The table below lists the elastic constant C11, volume per atom and elastic constant C12 of 8 crystals of space group Fm-3m, all calculated with PBE in SIESTA.

```
crystal    C11 (GPa)  volume per atom (Å³)  C12 (GPa)
NaGa3             28                 20.37         31
NaSbF6            63                 19.19          6
TiTl2AgF6         47                 18.67         20
Rb2MnF6           28                 17.72         13
Ba2YNbO6         272                 15.46         69
Sr2MgBiO6        194                 14.41         49
Sr2MgWO6         248                 12.77         75
K2LiAlF6          72                 12.59         38
```

Among these crystals, NaGa3 has the largest volume per atom (20.37 Å³). The smallest value, 12.59 Å³, is found for K2LiAlF6. One trend stands out: when the volume per atom is larger, the elastic constant C12 is in most cases lower. Looking closely, NaGa3 and Rb2MnF6 do not fit the pattern. The volume per atom is 20.37 Å³ for NaGa3 and 17.72 Å³ for Rb2MnF6, while the elastic constant C12 is 31 GPa for NaGa3 and 13 GPa for Rb2MnF6, so the elastic constant C12 of NaGa3 is higher. For a further exception, take Ba2YNbO6 and K2LiAlF6. You would expect Ba2YNbO6, with the larger volume per atom of 15.46 Å³ against 12.59 Å³, to follow the trend. Its elastic constant C12, however, is higher: 69 GPa for Ba2YNbO6 compared with 38 GPa for K2LiAlF6. Of the crystals listed, 3 contain oxygen. Their mean volume per atom is 14.21 Å³, while the others have a mean of 17.71 Å³. Even with almost the same volume per atom, 12.77 Å³ for Sr2MgWO6 and 12.59 Å³ for K2LiAlF6, these two crystals differ clearly in elastic constant C12, at 75 GPa and 38 GPa. Remember that some of these crystals exist only on paper, and calculations of this kind do not show whether all of them can be made.